### Computed maximum shift of a host atom, defect formation energy and outward shift of the neighbours of selected point defects in crystals that contain zinc

This table contains 11 point defects in crystals that contain zinc together with their maximum shift of a host atom, defect formation energy and outward shift of the neighbours, each calculated with PET-OMAD-S as implemented in UPET.

| crystal | crystal structure | defect | max. shift of a host atom (Å) | defect formation energy (eV) | mean outward shift of neighbours (Å) |
|---|---|---|---|---|---|
| Zn7CdS8 | P3m1 | S vacancy (site 8 of 8), cell of 47 atoms | 0.89 | 3.202 | -0.311 |
| Zn6TeSe3S2 | P3m1 | S vacancy (site 1 of 2), cell of 35 atoms | 0.73 | 3.655 | -0.221 |
| CdZnS2 | R3m | S vacancy (next to 4 Zn), cell of 31 atoms | 0.66 | 3.634 | -0.067 |
| Mg4ZnCdAs4 | P1 | As vacancy (next to 1 Cd, 4 Mg and 2 Zn), cell of 29 atoms | 0.61 | 1.952 | -0.039 |
| ZnHg2Te2Se | Imm2 | Se-on-Hg antisite (next to 4 Te), cell of 30 atoms | 0.33 | 1.359 | 0.016 |
| ZnCdO2 | P3m1 | Zn-on-Cd antisite, cell of 36 atoms | 0.21 | -1.058 | -0.181 |
| ZnTe | wurtzite | Zn vacancy, cell of 35 atoms | 0.18 | 2.080 | -0.178 |
| ZnCd3Te4 | P-43m | Cd-on-Zn antisite, cell of 32 atoms | 0.15 | 0.020 | 0.145 |
| NaZnSb | P4/nmm | Zn-on-Na antisite, −1.5% biaxial strain in the (001) plane, cell of 24 atoms | 0.11 | 1.646 | -0.049 |
| ZnCuS2 | P-4m2 | Zn-on-Cu antisite, cell of 32 atoms | 0.07 | -1.209 | 0.067 |
| ZrZn2Ga | P4/mmm | Ga vacancy, cell of 31 atoms | 0.03 | 2.378 | -0.023 |

The outward shift of the neighbours tends to decrease as the maximum shift of a host atom increases: crystals whose maximum shift of a host atom is larger mostly have a smaller outward shift of the neighbours. One deviation concerns the As vacancy in Mg4ZnCdAs4 and the Zn vacancy in ZnTe: with 0.61 Å against 0.18 Å, the As vacancy in Mg4ZnCdAs4 has the larger maximum shift of a host atom, yet its outward shift of the neighbours, -0.039 Å, is larger than the -0.178 Å of the Zn vacancy in ZnTe.

The defects are treated as neutral. Defect energies are given with respect to exchange of atoms with the pure elements.